### Crystals that contain magnesium and their mean nearest-neighbour distance, density and band gap

This table gives mean nearest-neighbour distance, density and band gap for 13 crystals that contain magnesium. The values are not measured. They were calculated with BLYP+D3(BJ), using SIESTA. Only the mean atomic mass does not come from the calculations. It is computed from the formula.

| crystal | structure | mean atomic mass (u) | mean nearest-neighbour distance (Å) | density (g/cm³) | band gap (eV) |
|---|---|---|---|---|---|
| MgHg4Se5 | I-4m2 | 122.2 | 2.623 | 7.21 | 0.0 |
| MgHg4Te5 | I-4m2 | 146.5 | 2.793 | 7.19 | 0.2 |
| Mg3Sb2 | P-3m1 | 63.3 | 2.843 | 4.21 | 0.3 |
| MgHg4S5 | I-4m2 | 98.7 | 2.517 | 6.58 | 0.3 |
| Mg2Si | antifluorite | 25.6 | 2.705 | 2.09 | 0.5 |
| MgTe | rock salt | 76.0 | 2.934 | 4.99 | 0.5 |
| Mg2PI | R-3m | 51.6 | 2.721 | 3.75 | 0.9 |
| Mg2Pb3SeS4 | Imm2 | 87.7 | 2.761 | 6.13 | 1.0 |
| Mg3As2 | P-3m1 | 44.6 | 2.631 | 3.67 | 1.2 |
| Mg2ZnCdSe4 | P3m1 | 67.8 | 2.534 | 4.37 | 1.4 |
| MgGeO3 | R-3 | 29.0 | 1.925 | 4.77 | 3.4 |
| Mg2SiGeO6 | R3 | 24.5 | 1.867 | 4.29 | 4.2 |
| MgCl2 | R-3m | 31.7 | 2.518 | 2.43 | 5.6 |

Among these crystals, the density ranges from 2.09 g/cm³ for Mg2Si to 7.21 g/cm³ for MgHg4Se5. As a rule of thumb for this table, the higher the density, the higher the mean atomic mass. Not every pair of crystals follows it. Compare MgGeO3 and Mg3Sb2. MgGeO3 has the higher density, 4.77 g/cm³ against 4.21 g/cm³. Its mean atomic mass, however, is lower: 29.0 u against 63.3 u. A larger volume per atom accounts for the lower density of Mg3Sb2. Each atom of Mg3Sb2 occupies 24.98 Å³, while each atom of MgGeO3 occupies 10.09 Å³. Density is mean atomic mass over volume per atom, so Mg3Sb2 ends up less dense than MgGeO3 despite its heavier atoms.